**The mean nearest-neighbour distance, density and band gap of crystals of space group Cm from calculation**

Calculations with Quantum ESPRESSO at the PBE level supply the mean nearest-neighbour distance, density and band gap of the 10 crystals of space group Cm assembled in the table.

```
crystal     mean nearest-neighbour distance (Å)  density (g/cm³)  band gap (eV)
KAgN2O4                                  1.5649            2.601            2.2
Si4GeC5                                  1.9008            3.758            1.4
HfNb2GeO8                                1.9362            5.450            1.5
HfTi5CN5                                 2.1109            6.850            0.0
HfWN                                     2.1311           15.265            0.0
Ta5WN3                                   2.1334           15.716            0.0
Y2Sc3GaN6                                2.2249            5.200            0.5
Ga3In2P5                                 2.4215            4.299            0.9
GaIn3As2P2                               2.5314            4.907            0.0
CdPbS2                                   2.8072            6.695            1.0
```

The density spans the range from 2.601 g/cm³ for KAgN2O4 to 15.716 g/cm³ for Ta5WN3. In most of these crystals a higher density is matched by a smaller band gap, although this holds as a tendency rather than a rule. A counterexample is provided by HfNb2GeO8, whose density is higher than that of Ga3In2P5 (5.450 g/cm³ against 4.299 g/cm³) while its band gap is larger (1.5 eV against 0.9 eV). The comparison of CdPbS2 with GaIn3As2P2 also breaks the pattern: with 6.695 g/cm³ against 4.907 g/cm³, CdPbS2 has the higher density of the two, while its band gap (1.0 eV) is larger than that of GaIn3As2P2 (0.0 eV). A mean density of 9.126 g/cm³ is found for the 5 crystals that contain nitrogen, whereas the others reach an average of 5.022 g/cm³.